The table gives the minimum optical phonon frequency, volume per atom and band gap calculated for 10 crystals of three elements. The calculations were performed with VASP 6.6.1 at the r2SCAN level.

```
crystal            min. optical phonon at Γ (cm⁻¹)  volume per atom (Å³)  band gap (eV)
B3PN2 (Imm2)                                 385.0                  7.72            1.0
InBN2 (P3m1)                                 119.5                 10.56            1.2
TaWGe2 (P4/mmm)                              -87.5                 17.34            0.0
ThPt2Si2 (I4/mmm)                             32.0                 17.97            0.0
AlB3Sb4 (Amm2)                                48.0                 21.03            0.2
La2H2C (I-4m2)                              -148.8                 26.33            0.0
Al2TeSe4 (I4/m)                               91.3                 26.87            1.7
Cd3HgSe4 (P3m1)                               21.1                 29.13            0.5
Cd2TeSe (P-4m2)                               37.3                 31.99            0.9
GaIn2Sb3 (I-4m2)                              41.3                 33.08            0.0
```

In most cases, the band gap is larger where the minimum optical phonon frequency is higher. An exception is found for GaIn2Sb3 and Cd3HgSe4. The minimum optical phonon frequency of GaIn2Sb3 is higher (41.3 cm⁻¹ against 21.1 cm⁻¹), yet its band gap is smaller (0.0 eV against 0.5 eV). The minimum optical phonon frequency ranges from -148.8 cm⁻¹ for La2H2C to 385.0 cm⁻¹ for B3PN2. The mean minimum optical phonon frequency amounts to 184.2 cm⁻¹ for the 3 crystals that contain boron and to -1.9 cm⁻¹ for the others.

As is conventional, imaginary phonon frequencies are reported as negative numbers in the table. A structure for which such a frequency is found is not stable in this form.